Crystals of three elements and their volume per atom and formation energy

This covers 11 crystals of three elements. For each one the table gives volume per atom and formation energy, calculated with PET-OMAD-S in UPET 0.3.1.

| crystal | structure | volume per atom (Å³) | formation energy (eV/atom) |
|---|---|---|---|
| AlIn6Sb7 | I-4m2 | 33.77 | -0.08 |
| Al2InSb3 | P3m1 | 30.84 | -0.09 |
| Zr4As4C | I4/mmm | 25.69 | -0.39 |
| In3Sb2P | I4/mmm | 25.19 | 0.04 |
| AlGa2As3 | I-4m2 | 22.80 | -0.35 |
| Al3As2P | Cc | 22.03 | -0.48 |
| ScAlAs2 | R-3m | 19.03 | -0.75 |
| AlCuAg | C2/m | 14.34 | -0.09 |
| WMo2Si6 | C222 | 13.25 | -0.52 |
| Zr3TiC4 | Pm-3m | 12.09 | -0.87 |
| TiMoN2 | P4/mmm | 9.57 | -1.10 |

There is a rough trend. A higher formation energy mostly comes with a larger volume per atom. The trend breaks for AlCuAg and Zr4As4C. Their formation energies are -0.09 eV/atom and -0.39 eV/atom, their volumes per atom 14.34 Å³ and 25.69 Å³. So AlCuAg has the higher formation energy but a smaller volume per atom. The mean volume per atom is 29.93 Å³ for the 3 crystals that contain indium. For all others it is 17.35 Å³.